### Table of energy of the first bright exciton and refractive index at 589 nm with excitons for crystals of two elements

For 9 crystals of two elements, the table gives the energy of the first bright exciton and refractive index at 589 nm with excitons, all calculated in VASP at the HSE06+BSE level. For the structures, we relied on a prior relaxation with HSE06.

| crystal | first bright exciton (eV) | refractive index at 589 nm, with excitons |
|---|---|---|
| BN (wurtzite) | 9.415 | 2.20 |
| HfO2 (Pca2_1) | 5.753 | 2.25 |
| ScN (zinc blende) | 3.312 | 2.64 |
| CaO (rock salt) | 5.215 | 2.00 |
| SrF2 (fluorite) | 7.717 | 1.56 |
| ZnO2 (Pa-3) | 3.583 | 1.90 |
| TiO2 (Pnma) | 3.709 | 2.49 |
| Ta2O5 (Pbam) | 3.796 | 2.03 |
| SnO2 (P6_222) | 2.915 | 1.89 |

At 9.415 eV, the energy of the first bright exciton of BN is the highest energy of the first bright exciton here. The lowest energy of the first bright exciton is that of SnO2, at 2.915 eV. There is no clear connection between the refractive index at 589 nm with excitons and the energy of the first bright exciton for these crystals. The 6 crystals that contain oxygen have a mean energy of the first bright exciton of 4.162 eV, the others one of 6.815 eV.